Using VASP with PBE, the volume per atom, density of states near the Fermi level and maximum atomic spin moment were calculated for 8 crystals that contain nitrogen, and the results are collected in the table below.

```
crystal	structure	volume per atom (Å³)	DOS within 0.2 eV of the Fermi level (states/eV per atom)	max. spin moment of an atom (μB)
Zr2V3N5	R-3m	10.09	0.72	0.5
HfCr3N4	Pm-3m	9.92	0.31	2.7
Ti2CrWN4	P-3m1	9.63	0.44	1.8
TiVCrN3	P3m1	9.06	0.49	2.4
TiCrCN	R3m	9.34	0.64	2.0
Fe8CN	Fm-3m	10.87	1.26	3.0
CrWN2	P-3m1	9.27	0.69	0.1
RbVCuN2	P-4m2	16.51	0.36	1.0
```

In this table, there is no clear relation between the density of states near the Fermi level and the maximum atomic spin moment.